LAK calculations in VASP 6.6.1 gave the band gap and volume per atom listed here for 7 crystals of space group I-4m2. The mean atomic mass is not a calculated result but follows from the formula.

\begin{tabular}{lrrr}
\hline
crystal & band gap (eV) & mean atomic mass (u) & volume per atom (Å³) \\
\hline
Zr2Ge2SnC & 0.000 & 76.4 & 24.8 \\
ZrHfSe4 & 0.623 & 97.6 & 28.3 \\
Y2CuPSe2 & 0.922 & 71.7 & 29.3 \\
Al2BAs3 & 1.411 & 48.3 & 20.3 \\
Ga5As2P3 & 1.861 & 59.1 & 22.1 \\
ZrHfO4 & 4.691 & 55.6 & 14.3 \\
Y2AsPO8 & 5.210 & 34.3 & 12.8 \\
\hline
\end{tabular}

The largest band gap belongs to Y2AsPO8 at 5.210 eV, the smallest band gap to Zr2Ge2SnC at 0.000 eV. In most cases, a crystal with a larger band gap has a lower mean atomic mass. Not all crystals follow this. ZrHfSe4 has a larger band gap than Zr2Ge2SnC (0.623 eV against 0.000 eV) but a higher mean atomic mass (97.6 u against 76.4 u).